# Calculated net spin moment per atom and Fermi velocity of crystals of two elements

The following table contains the net spin moment per atom and Fermi velocity of 10 crystals of two elements. These values were obtained by calculation with LDA, run in PySCF. Before these calculations, the structures had been relaxed using PBE. The mean atomic mass given in the table was not a result of the calculations but followed from the chemical formula.

```
crystal	structure	net moment per atom (μB)	mean atomic mass (u)	mean Fermi velocity (×10⁵ m/s)
TbTe	WC type	3.488	143.26	0.515
HoB2	P6/mmm	1.386	62.18	0.692
EuO	rock salt	3.498	83.98	1.714
FeSi	zinc blende	0.592	41.97	1.977
FeSi	P6_3/mmc	0.776	41.97	2.698
CoAg	Cmmm	0.903	83.40	3.047
CoAg	CsCl type	0.876	83.40	3.196
CoRu	P-3m1	0.738	80.00	3.684
GdCu	CsCl type	3.774	110.40	4.187
MnGa	P4/mmm	1.289	62.33	4.892
```

The table showed a tendency for the mean atomic mass to be higher in crystals where the net spin moment per atom was larger. One exception was HoB2, whose net spin moment per atom of 1.386 μB was larger than the 0.876 μB of CoAg (CsCl type), while its mean atomic mass, 62.18 u, was lower than that of CoAg (CsCl type), 83.40 u. The 3 crystals that contain cobalt had a mean net spin moment per atom of 0.839 μB, compared with 2.115 μB for the others.